# Refractive index and effective electron mass of crystals of space group P6_3/mmc

For 11 crystals of space group P6_3/mmc, I ran PBEsol calculations in VASP and collected the refractive index and effective electron mass in the table below.

```
crystal  long-wavelength refractive index  electron mass (mₑ)
RbZnBr3                               1.9                0.70
YAuO2                                 2.4                0.43
RbMgBO3                               1.7                0.41
CsInO2                                2.2                0.28
GaAgO2                                2.5                0.33
LiAlC                                 3.1                0.32
KS                                    1.9                0.61
RbZnCl3                               1.8                0.38
GaInO3                                2.1                0.19
Cs3AgO                                2.3                0.59
RbCdBr3                               1.9                0.30
```

The effective electron mass does not follow the refractive index in any clear way across these crystals. GaInO3 sits at the low end with an effective electron mass of 0.19 mₑ, and RbZnBr3 at the high end with 0.70 mₑ.